Crystals of four elements: calculated bulk modulus, density and shear modulus

Table 1 gives calculated values of bulk modulus, density and shear modulus for 11 crystals of four elements. The calculations used rigid-ion Morse and were run in LAMMPS 22 Jul 2025. The mean atomic mass is included for reference. It is obtained from the formula rather than computed.

```
crystal              mean atomic mass (u)  bulk modulus (GPa)  density (g/cm³)  shear modulus (GPa)
Ba3SrZr4O12 (Im-3m)                 52.82              180.43            5.975               102.33
SiGeSn2O8 (P-1)                     38.84              246.79            6.238               131.66
TiSiSn2O8 (Cmm2)                    36.78              235.74            5.747               129.47
MgTiSnO5 (Cmc2_1)                   33.86              156.90            4.576                74.23
BaTiAl2O6 (P2_1/m)                  33.52               80.04            4.298                42.98
Zr2TiSiO8 (Cmm2)                    32.20              255.98            4.837               131.18
CaMgGe4O10 (P1)                     32.18              139.97            4.748                72.95
Mg2Zn2CoO5 (Imm2)                   31.83              174.78            5.660               104.28
MgCoGeO4 (Imma)                     31.41              158.63            4.968                72.52
Si2GeSnO8 (P2/m)                    31.29              274.42            5.498               125.50
Sr3CaAl6O13 (R3m)                   29.25               79.45            3.088                22.42
```

Where the shear modulus is higher, the bulk modulus is usually higher as well. The trend does not hold for SiGeSn2O8 relative to Si2GeSnO8. The shear modulus is higher for SiGeSn2O8 (131.66 GPa) than for Si2GeSnO8 (125.50 GPa). The bulk modulus of SiGeSn2O8 (246.79 GPa) is nonetheless lower than that of Si2GeSnO8 (274.42 GPa).